Here are minimum optical phonon frequency and volume per atom for 7 crystals that contain fluorine. All values come from PBE calculations run in VASP 6.6.1.

| crystal | structure | min. optical phonon at Γ (cm⁻¹) | volume per atom (Å³) |
|---|---|---|---|
| MgF2 | Pa-3 | 127.8 | 10.42 |
| CaCdF4 | P4/mmm | 106.3 | 13.91 |
| RbNaF2 | R-3m | 95.2 | 17.90 |
| ZnF2 | P4_2/mnm | 65.5 | 12.25 |
| InHF2 | P4/mmm | 48.6 | 16.89 |
| PbIF | P4/nmm | 34.5 | 29.81 |
| CsNbF6 | R-3 | 32.8 | 20.08 |

Volume per atom and minimum optical phonon frequency tend to move in opposite directions here: where the volume per atom is larger, the minimum optical phonon frequency is mostly lower. Not every pair follows it. For CaCdF4 the volume per atom is 13.91 Å³ and for ZnF2 it is 12.25 Å³, but the minimum optical phonon frequency of CaCdF4 (106.3 cm⁻¹) is higher than that of ZnF2 (65.5 cm⁻¹). The minimum optical phonon frequency runs from 32.8 cm⁻¹ for CsNbF6 up to 127.8 cm⁻¹ for MgF2. The PBE volumes are usually a bit larger than measured ones, which means the densities are a bit too low.